The table below lists the elastic constant C12, elastic constant C44 and mean nearest-neighbour distance of 12 crystals of space group F-43m that contain germanium, calculated with PBEsol in the unnamed code.

| crystal | C12 (GPa) | C44 (GPa) | mean nearest-neighbour distance (Å) |
|---|---|---|---|
| SiGeO4 | 117.55 | 62.26 | 1.627 |
| HfGeO4 | 91.03 | 24.22 | 1.771 |
| Mg4SiGeO8 | 112.03 | 119.01 | 1.818 |
| SiGe6O8 | 31.16 | 30.43 | 1.829 |
| Fe2CoGe | 197.34 | 137.57 | 2.439 |
| CrFeCoGe | 228.43 | 138.93 | 2.441 |
| MnCoRhGe | 185.97 | 110.25 | 2.532 |
| MnCoIrGe | 207.04 | 110.85 | 2.546 |
| TiMnRhGe | 152.39 | 105.54 | 2.559 |
| TiMnIrGe | 168.99 | 105.03 | 2.572 |
| HfMnIrGe | 160.07 | 67.35 | 2.654 |
| ZrMnIrGe | 156.74 | 68.98 | 2.665 |

The highest elastic constant C12 in the table belongs to CrFeCoGe, at 228.43 GPa. The lowest belongs to SiGe6O8, at 31.16 GPa. On the whole, the elastic constant C44 is higher where the elastic constant C12 is higher, though the tendency is not strict.

Comparing TiMnIrGe with Mg4SiGeO8 gives a counterexample. The elastic constant C12 is higher for TiMnIrGe (168.99 GPa against 112.03 GPa), while the elastic constant C44 is lower (105.03 GPa against 119.01 GPa). Averaged over the 4 crystals that contain oxygen, the elastic constant C12 is 87.94 GPa. For the others the average is 182.12 GPa. Along TiMnIrGe 168.99 GPa, ZrMnIrGe 156.74 GPa, HfMnIrGe 160.07 GPa, where a single element moves down its group, the elastic constant C12 rises at some steps and falls at others.